We calculated the density and volume per atom of 8 crystals of three elements using PET-MAD-S 1.6 as implemented in UPET, and the results are collected in the following table.

```
crystal    structure  density (g/cm³)  volume per atom (Å³)
NbV3N5            Cm              5.9                   9.9
Mg3ScAg4      P4/mmm              6.1                  18.6
W2MoGe6         C222             11.1                  14.9
Hf3Ti3Si4       Amm2              7.9                  16.6
AlInS3           R3c              4.0                  19.5
CuAu3Sn4       P-3m1             10.7                  21.8
YClO          P4/nmm              4.6                  17.1
LaPd2Sb2      P4/nmm              8.6                  22.9
```

The data do not reveal a clear dependence of the density on the volume per atom. For any crystal, the density is the quotient of the mean atomic mass and the volume per atom. If the mass is given in u and the volume in Å³, a factor of 1.6605 converts this quotient to g/cm³. Of all entries, W2MoGe6 shows the highest density, 11.1 g/cm³, and AlInS3 the lowest, 4.0 g/cm³.